Distance to the site's neighbours, maximum atomic spin moment and change in volume per atom across point defects in crystals that contain oxygen

The table below lists the calculated distance to the site's neighbours, maximum atomic spin moment and change in volume per atom of 13 point defects in crystals that contain oxygen. All values were obtained with PBEsol in VASP.

```json
[
  {"crystal": "MgZnO2", "crystal structure": "I-42d", "defect": "25% Li, +0.75% biaxial strain in the (001) plane", "mean distance to neighbours (Å)": 1.9915, "max. spin moment of an atom (μB)": 0.13, "change in volume (%)": -0.979},
  {"crystal": "TiSiO4", "crystal structure": "P2", "defect": "Ga-doped, cell of 36 atoms", "mean distance to neighbours (Å)": 1.8229, "max. spin moment of an atom (μB)": 0.14, "change in volume (%)": 1.626},
  {"crystal": "Si2N2O", "crystal structure": "Cmc2_1", "defect": "B-doped, cell of 30 atoms", "mean distance to neighbours (Å)": 1.5542, "max. spin moment of an atom (μB)": 0.17, "change in volume (%)": -2.513},
  {"crystal": "HfTiO4", "crystal structure": "C2/m", "defect": "16.7% Bi", "mean distance to neighbours (Å)": 2.2140, "max. spin moment of an atom (μB)": 0.19, "change in volume (%)": 3.455},
  {"crystal": "PdSeO4", "crystal structure": "C2/c", "defect": "16.7% Ag", "mean distance to neighbours (Å)": 2.1333, "max. spin moment of an atom (μB)": 0.38, "change in volume (%)": 0.294},
  {"crystal": "CdSnO3", "crystal structure": "R32", "defect": "8.33% N", "mean distance to neighbours (Å)": 2.1703, "max. spin moment of an atom (μB)": 0.43, "change in volume (%)": 0.548},
  {"crystal": "Mg7ZnO8", "crystal structure": "Cmmm", "defect": "7.14% Au", "mean distance to neighbours (Å)": 2.2830, "max. spin moment of an atom (μB)": 0.48, "change in volume (%)": 3.370},
  {"crystal": "MgTiO3", "crystal structure": "R-3", "defect": "16.7% N", "mean distance to neighbours (Å)": 2.0994, "max. spin moment of an atom (μB)": 0.51, "change in volume (%)": 2.407},
  {"crystal": "Ba2ZrSnO6", "crystal structure": "P4/mmm", "defect": "16.7% N", "mean distance to neighbours (Å)": 2.0996, "max. spin moment of an atom (μB)": 0.55, "change in volume (%)": 1.788},
  {"crystal": "Zn3CdO4", "crystal structure": "Amm2", "defect": "8.33% Cu", "mean distance to neighbours (Å)": 2.0029, "max. spin moment of an atom (μB)": 0.56, "change in volume (%)": -0.115},
  {"crystal": "SnSiO4", "crystal structure": "Cmmm", "defect": "25% N", "mean distance to neighbours (Å)": 2.0558, "max. spin moment of an atom (μB)": 0.58, "change in volume (%)": 3.389},
  {"crystal": "IrO2", "crystal structure": "Pa-3", "defect": "Fe-doped, cell of 24 atoms", "mean distance to neighbours (Å)": 1.9266, "max. spin moment of an atom (μB)": 1.33, "change in volume (%)": -2.168},
  {"crystal": "La3FeO6", "crystal structure": "R3", "defect": "16.7% N", "mean distance to neighbours (Å)": 1.7738, "max. spin moment of an atom (μB)": 2.99, "change in volume (%)": -0.774}
]
```

The spread in change in volume per atom is bounded by B-doped Si2N2O, at -2.513 %, and HfTiO4 with 16.7% Bi, at 3.455 %. There is a general tendency for the distance to the site's neighbours to be larger where the change in volume per atom is larger. The tendency does not hold everywhere. For SnSiO4 with 25% N, the change in volume per atom is 3.389 %, above the 0.548 % of CdSnO3 with 8.33% N, but the distance to the site's neighbours of SnSiO4 with 25% N, 2.0558 Å, is smaller than that of CdSnO3 with 8.33% N, 2.1703 Å. Ga-doped TiSiO4 and Zn3CdO4 with 8.33% Cu form another exception: Ga-doped TiSiO4 has the larger change in volume per atom (1.626 % against -0.115 %), yet its distance to the site's neighbours of 1.8229 Å is smaller than the 2.0029 Å of Zn3CdO4 with 8.33% Cu. A mean change in volume per atom of 2.496 % is found for the 3 entries that contain titanium, compared with 0.284 % for the rest.